Computed minimum direct gaps of crystals that contain sodium

The table lists the minimum direct gaps of 17 crystals that contain sodium, calculated with HSE06 in VASP. The crystal structures had been relaxed with PBE before these calculations. The column for mean atomic mass followed from the composition alone and did not depend on the calculations.

```
crystal,structure,minimum direct gap (eV),mean atomic mass (u)
Na2InCuP2,P-4m2,0.792,48
NaAuBr3,C2/m,0.852,92
Na2LiSc3S6,P2/m,0.974,32
Rb5NaSe3,P-62m,1.879,76
Na2Se,P6_3/mmc,1.965,42
NaLiS2,P6_3/mmc,2.021,24
NaLiNb2O4,P-3m1,2.392,35
NaMn2InTe4,I-42m,2.600,95
NaMn2InSe4,I-42m,2.732,70
Na2Te,antifluorite,2.800,58
Na2CuBr2Cl,P3m1,3.211,51
Na2YAuBr6,Fm-3m,3.471,81
NaTaO3,cubic perovskite,4.399,50
Na3BrCl2,P-6m2,5.116,37
NaNO3,R32,5.367,17
NaLaZr2O6,Imm2,5.440,44
Cs2NaGaF6,Fm-3m,8.006,47
```

The extremes of the minimum direct gap were 8.006 eV for Cs2NaGaF6 and 0.792 eV for Na2InCuP2. Within this set of crystals, the mean atomic mass showed no clear dependence on the minimum direct gap.